# Calculated bulk modulus, mean nearest-neighbour distance and Young's modulus of crystals of space group Pmn2_1

Calculations with PET-OMat-S in UPET provided the bulk modulus, mean nearest-neighbour distance and Young's modulus for the 9 crystals of space group Pmn2_1 in the following table.

```
crystal     bulk modulus (GPa)  mean nearest-neighbour distance (Å)  Young's modulus (GPa)
VW2N3                   355.51                                 2.14                  467.3
CoPtSi2                 181.89                                 2.34                  211.9
Ti2Ni2SiSn              138.17                                 2.43                  142.7
Co2TeC                  138.05                                 2.06                  120.1
Y2Ru2SiGe               121.04                                 2.63                  131.1
CoAgSn2                  64.49                                 2.65                   42.8
CuAgAs2S2                56.05                                 2.32                   47.7
CuAgAs2Se2               51.33                                 2.45                   38.9
CuAgAs2Te2               46.90                                 2.53                   38.6
```

There is a tendency for the bulk modulus to be higher where the Young's modulus is higher. For Y2Ru2SiGe and Co2TeC, the tendency is reversed. Although Y2Ru2SiGe has the higher Young's modulus (131.1 GPa against 120.1 GPa), its bulk modulus of 121.04 GPa is lower than that of Co2TeC, 138.05 GPa. The Young's modulus ranges from 38.6 GPa for CuAgAs2Te2 to 467.3 GPa for VW2N3. Not all of these crystals need to be makeable, and calculations of this kind do not settle the question. Some exist only on paper.